### Formation energy, net spin moment per atom and volume per atom in crystals of space group C2/m that contain oxygen

Here we look at 9 crystals of space group C2/m that contain oxygen. The table shows their formation energy, net spin moment per atom and volume per atom. We calculated these values with PBE+U, using VASP 6.6.1.

| crystal | formation energy (eV/atom) | net moment per atom (μB) | volume per atom (Å³) |
|---|---|---|---|
| Li3MnNi3O8 | -1.60 | 0.4 | 9.3 |
| LiV3Zn2O8 | -2.32 | 0.3 | 10.8 |
| KCr2Ir2O8 | -1.73 | 0.4 | 12.5 |
| Sr3Fe2MoO9 | -2.54 | 0.3 | 12.6 |
| Sr2FeSbO6 | -2.53 | 0.0 | 12.9 |
| Sr3V2O6 | -2.85 | 0.4 | 14.6 |
| CrSnBiO5 | -1.67 | 0.0 | 15.6 |
| Ba2CoP2O8 | -2.96 | 0.0 | 16.6 |
| Cs2V2O3F2 | -2.56 | 0.0 | 21.9 |

The net spin moment per atom and the volume per atom tend to move in opposite directions. Where the net spin moment per atom is larger, the volume per atom is usually smaller. A few crystals may not follow this. Take Sr3V2O6 and LiV3Zn2O8 as a counterexample. Their net spin moment per atom values are 0.4 μB and 0.3 μB. Their volume per atom values are 14.6 Å³ and 10.8 Å³. So Sr3V2O6 has the larger net spin moment per atom, but its volume per atom is larger. Let us start with the volume per atom. Cs2V2O3F2 has the largest volume per atom in the table, at 21.9 Å³. Li3MnNi3O8 has the smallest, at 9.3 Å³.